# Density of states near the Fermi level, density and volume per atom computed for crystals that contain niobium

For 15 crystals that contain niobium, the density of states near the Fermi level, density and volume per atom were calculated at the PW91 level using VASP. The results are collected in the following table.

| crystal | DOS within 0.2 eV of the Fermi level (states/eV per atom) | density (g/cm³) | volume per atom (Å³) |
|---|---|---|---|
| NbN (wurtzite) | 0.31 | 6.577 | 13.496 |
| Nb2VSi5Ge (I4mm) | 0.36 | 5.691 | 14.582 |
| NbAl6W (Cmmm) | 0.38 | 5.838 | 15.595 |
| NbC (rock salt) | 0.38 | 7.588 | 11.479 |
| NbAl2Ru3 (P-3m1) | 0.46 | 8.595 | 14.492 |
| NbMo (CsCl type) | 0.59 | 9.238 | 16.973 |
| Nb2Hg (P6_3/mmc) | 0.64 | 11.270 | 18.977 |
| NbMo (Cmmm) | 0.64 | 9.251 | 16.949 |
| NbW (Cmmm) | 0.64 | 13.488 | 17.035 |
| NbMo (R-3m) | 0.93 | 8.957 | 17.506 |
| NbPt (NiAs type) | 1.04 | 12.281 | 19.470 |
| TiNb2Re (P2/m) | 1.06 | 10.409 | 16.746 |
| Li2NbF6 (P-31m) | 1.09 | 3.591 | 11.343 |
| ScNbFe2Mo2 (Imm2) | 1.10 | 7.935 | 15.398 |
| TaNb (CsCl type) | 1.52 | 12.393 | 18.346 |

As a rule, though not without exception, a crystal with a higher density also has a larger volume per atom. The trend does not hold for every pair. NbC has the higher density (7.588 g/cm³ against 5.691 g/cm³), yet its volume per atom is smaller than that of Nb2VSi5Ge (11.479 Å³ against 14.582 Å³). The relation used throughout is that density equals mean atomic mass over volume per atom, where u and Å³ are converted to g/cm³ by the factor 1.6605.